Here are the band gaps I calculated for 9 crystals of space group P3m1, using RPBE as implemented in PySCF. I should add that the structures used here had already been relaxed with PBEsol. I included the mean atomic mass, though it comes from the formula alone and not from the calculations.

| crystal | mean atomic mass (u) | band gap (eV) |
|---|---|---|
| AlBN2 | 16.5 | 4.3 |
| YScAlN3 | 33.8 | 0.4 |
| GaIn2BN4 | 45.8 | 0.3 |
| YGaIn2N4 | 55.5 | 0.6 |
| CdZnS2 | 60.5 | 1.6 |
| SiGe2Pb | 95.1 | 0.0 |
| In2SbP | 95.6 | 0.0 |
| GaInSb2 | 107.0 | 0.0 |
| InAuSb2 | 138.8 | 0.0 |

Averaged over the 5 crystals that contain indium, the band gap is 0.2 eV, compared with 1.6 eV for the rest. The band gap tends to move opposite to the mean atomic mass, in the sense that crystals whose mean atomic mass is higher mostly have a smaller band gap. An example that does not follow the pattern is CdZnS2, whose mean atomic mass of 60.5 u exceeds the 33.8 u of YScAlN3, while the band gap of CdZnS2 (1.6 eV) is larger than that of YScAlN3 (0.4 eV).

As usual for RPBE, the calculated band gaps are likely smaller than the measured ones.